On the volume per atom and bulk modulus of crystals of space group Fm-3m

The table that follows gives calculated values of volume per atom and bulk modulus for 10 crystals of space group Fm-3m. All calculations were run in UPET 0.3.1 with PET-OMat-S.

```
crystal    volume per atom (Å³)  bulk modulus (GPa)
Li3In                    18.246                  24
Li3Au                    15.486                  35
K2InCoF6                 16.294                  57
Ga7Mo                    16.438                  88
AlFe6SbN2                10.864                  98
GaFe3                    11.880                 104
Sr2FeTeO6                13.172                 119
Sr2FeSeO6                12.176                 126
FeCoNi6                  10.879                 169
La2MnCoO6                11.919                 176
```

No crystal in the table exceeds Li3In in volume per atom (18.246 Å³), and none falls below AlFe6SbN2 (10.864 Å³). Crystals with a larger volume per atom tend to have a lower bulk modulus. Counter to this trend, the volume per atom of Sr2FeSeO6 (12.176 Å³) is larger than that of AlFe6SbN2 (10.864 Å³), and yet the bulk modulus of Sr2FeSeO6 (126 GPa) is higher than that of AlFe6SbN2 (98 GPa). Splitting the table, one finds a mean volume per atom of 11.794 Å³ among the 5 crystals that contain iron and of 15.677 Å³ among the others.